A table of crystals that contain arsenic with their band gap and effective hole mass

Calculations with PBE in GPAW with local orbitals give the band gap and effective hole mass for the 12 crystals that contain arsenic in the table below. The crystal structures used here had been relaxed beforehand with PBEsol. The mean atomic mass is fixed by the composition, so it is given here without any calculation.

| crystal | band gap (eV) | hole mass (mₑ) | mean atomic mass (u) |
|---|---|---|---|
| TaPb2AsO6 (Amm2) | 0.83 | 0.353 | 76.63 |
| Ga2In2AsP3 (Pm) | 0.32 | 0.122 | 67.12 |
| TaCu3As2I2 (Cc) | 0.45 | 0.582 | 96.90 |
| ScAlIn2As4 (P3m1) | 0.60 | 0.208 | 75.16 |
| ZrCoAs (half-Heusler) | 1.24 | 1.194 | 75.03 |
| Al2Ga2AsP3 (Pm) | 1.30 | 0.302 | 45.16 |
| Fe4Sb3AsS4 (P1) | 0.57 | 1.000 | 65.99 |
| Al2AsP (P3m1) | 1.73 | 0.335 | 39.96 |
| Al2In2AsP3 (Pm) | 1.06 | 0.220 | 56.43 |
| AgAsF4 (Cmmm) | 1.31 | 0.872 | 43.13 |
| Al3Ga4InAs8 (R3m) | 0.62 | 0.123 | 67.13 |
| Al4AsP3 (P-4m2) | 1.41 | 0.322 | 34.47 |

In this table, the band gap and the effective hole mass show no clear relation to each other. Splitting the table in two, we find a mean effective hole mass of 0.168 mₑ for the 4 crystals that contain indium and of 0.620 mₑ for the rest.